### Results for crystals that contain copper (formation energy, volume per atom and density of states near the Fermi level)

For this table I ran CP2K 2026.2 with PBE+D3(BJ) on 9 crystals that contain copper and took their formation energy, volume per atom and density of states near the Fermi level from the output. Unlike the other columns, the mean atomic mass needs no calculation. The formula determines it.

\begin{tabular}{lrrrr}
\hline
crystal & formation energy (eV/atom) & volume per atom (Å³) & mean atomic mass (u) & DOS within 0.2 eV of the Fermi level (states/eV per atom) \\
\hline
InCu2Ag (Pm) & 0.05 & 15.28 & 87.4 & 0.32 \\
Cu2AgSn (Pm) & 0.08 & 15.77 & 88.4 & 0.26 \\
Al3CuAg (P3m1) & -0.01 & 15.89 & 50.5 & 0.29 \\
Al2CuS4 (R3m) & -0.87 & 18.37 & 35.1 & 0.24 \\
CuSn (NiAs type) & 0.01 & 18.99 & 91.1 & 0.32 \\
CuAg5Bi2 (Pm) & 0.10 & 19.47 & 127.6 & 0.32 \\
CuCl2 (CdI2 type) & -0.60 & 19.92 & 44.8 & 1.24 \\
LaZnCu (Imm2) & -0.24 & 20.53 & 89.3 & 0.74 \\
CuAuSn8 (C222) & -0.02 & 24.92 & 121.0 & 0.43 \\
\hline
\end{tabular}

The density of states near the Fermi level ranges from 0.24 states/eV per atom for Al2CuS4 up to 1.24 states/eV per atom for CuCl2. As far as I can see, density of states near the Fermi level and volume per atom tend to rise together here. One case that goes against this is InCu2Ag and Al2CuS4: InCu2Ag has the higher density of states near the Fermi level of the two (0.32 states/eV per atom against 0.24 states/eV per atom), yet its volume per atom of 15.28 Å³ is smaller than the 18.37 Å³ of Al2CuS4. If I take only the 4 crystals that contain silver, the density of states near the Fermi level averages 0.30 states/eV per atom. The others average 0.59 states/eV per atom.